Films with (111) faces: calculated mean nearest-neighbour distance and surface energy

Below are mean nearest-neighbour distance and surface energy for 12 films with (111) faces. All numbers come from PET-MAD-S 1.6 calculations run in UPET 0.3.1.

| crystal | crystal structure | film | mean nearest-neighbour distance (Å) | surface energy (J/m²) |
|---|---|---|---|---|
| SrF2(111) | fluorite | 10.0 Å | 2.486 | 0.451 |
| Mg3Bi(111) | Cu3Au type | 15.8 Å | 3.193 | 0.477 |
| CdF2(111) | fluorite | 12.7 Å | 2.326 | 0.510 |
| LiCd(111) | Fd-3m | 15.5 Å | 2.811 | 0.680 |
| YIn3(111) | Cu3Au type | 10.5 Å | 3.200 | 0.814 |
| LiAl3(111) | Cu3Au type | 7.0 Å | 2.815 | 0.822 |
| Au(111) | fcc | 7.1 Å | 2.932 | 0.849 |
| Ag(111) | fcc | 16.8 Å | 2.903 | 0.918 |
| Al(111) | fcc | 18.7 Å | 2.824 | 1.011 |
| Cu(111) | fcc | 10.3 Å | 2.508 | 1.587 |
| Rh(111) | fcc | 6.6 Å | 2.632 | 2.261 |
| Nb(111) | bcc | 13.2 Å | 2.739 | 2.568 |

No clear relation between surface energy and mean nearest-neighbour distance shows up in this table.